# Table of calculated maximum atomic spin moment and volume per atom for crystals that contain tantalum

The maximum atomic spin moment and volume per atom reported here for 18 crystals that contain tantalum are calculated values. They were obtained with GPAW, using PBE.

```
crystal            max. spin moment of an atom (μB)  volume per atom (Å³)
Ta2Co21B6 (Fm-3m)                             1.650                 10.01
TaCrN2 (P-6)                                  1.506                 10.32
Ta3Cr3C4 (P3m1)                               1.553                 11.27
TaMoO4 (Cmmm)                                 2.173                 12.01
Ti2TaCo8W (P3m1)                              0.902                 12.35
Ta3AlCo8 (R3m)                                0.506                 12.51
Ti2TaNbCo8 (P3m1)                             0.839                 12.51
Ta2NbCo8Mo (P3m1)                             1.129                 12.62
TaMnFe4 (P-6m2)                               3.166                 12.77
Sr2TaVO6 (P4/mmm)                             1.649                 12.82
TaFe2 (P6_3/mmc)                              1.387                 13.06
TaMn2Al (Heusler)                             1.146                 13.51
TaFeNiPt (P4mm)                               2.863                 14.18
TaFe (CsCl type)                              1.183                 14.47
TaMn (Pmmn)                                   2.263                 15.61
TaNbMnMo3 (R3m)                               1.549                 16.26
TaVSe8 (P422)                                 0.430                 22.47
TaVTeSe7 (P1)                                 0.454                 23.33
```

A systematic dependence of the volume per atom on the maximum atomic spin moment cannot be identified from these data. Of the crystals listed, TaMnFe4 has the largest maximum atomic spin moment (3.166 μB) and TaVSe8 the smallest maximum atomic spin moment (0.430 μB). The mean maximum atomic spin moment amounts to 2.150 μB for the 4 crystals that contain iron and to 1.268 μB for all other crystals in the table.